Here we compare effective hole mass and band gap for 11 crystals of space group P3m1. The values come from calculations with PBEsol+D3, run in SIESTA.

| crystal | hole mass (mₑ) | band gap (eV) |
|---|---|---|
| AlGa2Sb3 | 0.1 | 0.362 |
| Al2InSb3 | 0.1 | 0.785 |
| Al2InAs3 | 0.2 | 0.951 |
| MgCd2Te3 | 0.2 | 1.252 |
| AlIn2N3 | 0.2 | 0.394 |
| Al2InP3 | 0.3 | 1.132 |
| MgCd2S3 | 0.4 | 1.720 |
| Ga3AlN4 | 0.5 | 2.381 |
| Al2CS | 0.5 | 1.497 |
| ZnPbI4 | 0.7 | 1.366 |
| MgZn3O4 | 0.7 | 1.319 |

Ga3AlN4 has the largest band gap in the table, at 2.381 eV. AlGa2Sb3 has the smallest band gap, at 0.362 eV. In most cases, the band gap is larger when the effective hole mass is larger. This is a tendency, not a law. Take MgZn3O4 and MgCd2S3. MgZn3O4 has the larger effective hole mass, 0.7 mₑ against 0.4 mₑ. But its band gap is smaller, 1.319 eV against 1.720 eV. Consider the series Al2InP3 1.132 eV, Al2InAs3 0.951 eV, Al2InSb3 0.785 eV. One element moves down a group, and the band gap decreases each time. The 4 crystals that contain indium have a mean band gap of 0.816 eV. The others average 1.414 eV.